### Mean nearest-neighbour distance and density of crystals that contain mercury

Below are the mean nearest-neighbour distance and density for 11 crystals that contain mercury. I computed every value with PET-OMAD-S in UPET.

```
crystal       structure  mean nearest-neighbour distance (Å)  density (g/cm³)
Zn3HgS4            P3m1                                 2.34             5.29
Zn3Hg3Se2S4          P1                                 2.39             6.50
Zn2CdHgP2Br2       Pmm2                                 2.43             5.35
Mg3HgS4           P-4m2                                 2.46             3.60
AlIn3Hg2Se8          C2                                 2.54             6.02
Hg4SeS3              Pm                                 2.55             7.76
ZnHg3TeSe2S        Amm2                                 2.56             7.41
Ga2HgTe4          I-42m                                 2.68             6.52
Hg2Ir            P4/mmm                                 2.74            15.74
NaSc2HgTe4       P4/mmm                                 2.98             6.47
SrCaHg2         Heusler                                 3.31             7.86
```

On the whole the density goes up with the mean nearest-neighbour distance, with some exceptions. Compare NaSc2HgTe4 and Hg4SeS3. The mean nearest-neighbour distance of NaSc2HgTe4 is larger (2.98 Å against 2.55 Å), and still its density is lower (6.47 g/cm³ against 7.76 g/cm³). Mg3HgS4 and Zn3Hg3Se2S4 also go against the trend. Mg3HgS4 has the larger mean nearest-neighbour distance of the two (2.46 Å against 2.39 Å), but its density is lower than that of Zn3Hg3Se2S4 (3.60 g/cm³ against 6.50 g/cm³). Of all rows, SrCaHg2 shows the largest mean nearest-neighbour distance, at 3.31 Å. The smallest mean nearest-neighbour distance belongs to Zn3HgS4, at 2.34 Å.